### Overview of minimum optical phonon frequency, elastic constant C44 and elastic constant C33 in crystals that contain nitrogen

The minimum optical phonon frequency, elastic constant C44 and elastic constant C33 shown here for 9 crystals that contain nitrogen come from PET-OMat-S calculations run in UPET 0.3.1.

| crystal | structure | min. optical phonon at Γ (cm⁻¹) | C44 (GPa) | C33 (GPa) |
|---|---|---|---|---|
| Ba2CaN2 | I4/mmm | -103.7 | 17.28 | 78.57 |
| VPbAsN | P3m1 | 22.7 | 1.26 | 91.53 |
| Sc3Ga5N8 | P3m1 | 45.8 | 52.40 | 250.57 |
| HfTi3Nb2N6 | P4/mmm | 62.3 | 92.77 | 493.57 |
| Zr4Nb2C3N3 | P-3m1 | 87.4 | 166.44 | 412.20 |
| ZrWN | P3m1 | 100.6 | 72.42 | 393.63 |
| Zr2HfCN2 | P3m1 | 112.4 | 158.46 | 395.52 |
| Zr4HfN5 | I4/m | 126.7 | 102.52 | 492.42 |
| ZrCr2N3 | P-3m1 | 128.0 | 127.60 | 279.50 |

The highest minimum optical phonon frequency in the table belongs to ZrCr2N3 (128.0 cm⁻¹), the lowest to Ba2CaN2 (-103.7 cm⁻¹). Minimum optical phonon frequency and elastic constant C44 tend to rise together here: a higher elastic constant C44 mostly comes with a higher minimum optical phonon frequency. One exception is Zr4Nb2C3N3: its elastic constant C44 is higher than that of Zr4HfN5 (166.44 GPa against 102.52 GPa), yet its minimum optical phonon frequency is lower (87.4 cm⁻¹ against 126.7 cm⁻¹). As is usual for phonon tables, imaginary frequencies appear with a negative sign. A structure with such a frequency is not stable in this form.